**Computed gap between filled and empty levels and maximum atomic spin moment for point defects in crystals that contain silicon**

Each row of the table belongs to one of 10 point defects in crystals that contain silicon and gives gap between filled and empty levels and maximum atomic spin moment, calculated with PBEsol in Quantum ESPRESSO. All structures come from an earlier relaxation with PBE, a different method.

```
crystal,crystal structure,defect,gap between filled and empty levels (eV),max. spin moment of an atom (μB)
Mg2SiGeO6,Cm,"Mg vacancy (6-fold site), cell of 29 atoms",0.0,0.46
Si3N4,P6_3/m,"N interstitial, cell of 29 atoms",0.6,0.20
Si2N2O,Cmc2_1,"Se-doped, cell of 30 atoms",0.8,0.10
Si5GeN8,Pm,"C-doped, cell of 28 atoms",0.3,0.38
Si3Ge3N8,Pm,12.5% C,0.1,0.37
Si2GeO6,C2,16.7% N,0.6,0.55
MgSiN2,P3m1,"C-doped, cell of 36 atoms",0.0,0.32
Ge2SiN4,Cc,"Ge vacancy (site 2 of 2), cell of 27 atoms",0.0,0.47
SiO2,P4_12_12,"Si vacancy, cell of 23 atoms",0.7,0.73
SnSiO4,I4_1/amd,"Sn vacancy, cell of 35 atoms",0.0,0.43
```

In this table the maximum atomic spin moment and the gap between filled and empty levels show no clear relation.